The values below are calculated with MACE-MPA-0 in MACE 0.3.16 and cover the minimum optical phonon frequency, Poisson's ratio and volume per atom of 8 crystals of three elements.

| crystal | structure | min. optical phonon at Γ (cm⁻¹) | Poisson's ratio | volume per atom (Å³) |
|---|---|---|---|---|
| Si4SnC5 | I-4 | 203.14 | 0.2135 | 11.52 |
| SrMgTe2 | R-3m | 74.28 | 0.2789 | 31.70 |
| B2PN | P3m1 | 270.09 | 0.2899 | 9.06 |
| Co2NiCu | Cm | 127.24 | 0.2938 | 11.20 |
| CrMoN2 | P3m1 | 114.59 | 0.2973 | 9.27 |
| Ti3Al2Cu2 | I4mm | 91.53 | 0.2982 | 14.87 |
| Mg3B2Se6 | Pnnm | 48.42 | 0.3000 | 22.03 |
| FeSiPb | Ima2 | 60.81 | 0.3342 | 17.28 |

With 0.3342, FeSiPb tops the table in Poisson's ratio, and Si4SnC5 comes last with 0.2135. The data show a broad trend in which the minimum optical phonon frequency is lower where the Poisson's ratio is higher.

The tendency does not hold for Co2NiCu and SrMgTe2. With a Poisson's ratio of 0.2938, Co2NiCu exceeds SrMgTe2 (0.2789) in this respect, but its minimum optical phonon frequency of 127.24 cm⁻¹ is higher than that of SrMgTe2, which is 74.28 cm⁻¹. The minimum optical phonon frequency separates B2PN (270.09 cm⁻¹) clearly from Co2NiCu (127.24 cm⁻¹), even though their values of Poisson's ratio are nearly equal at 0.2899 and 0.2938.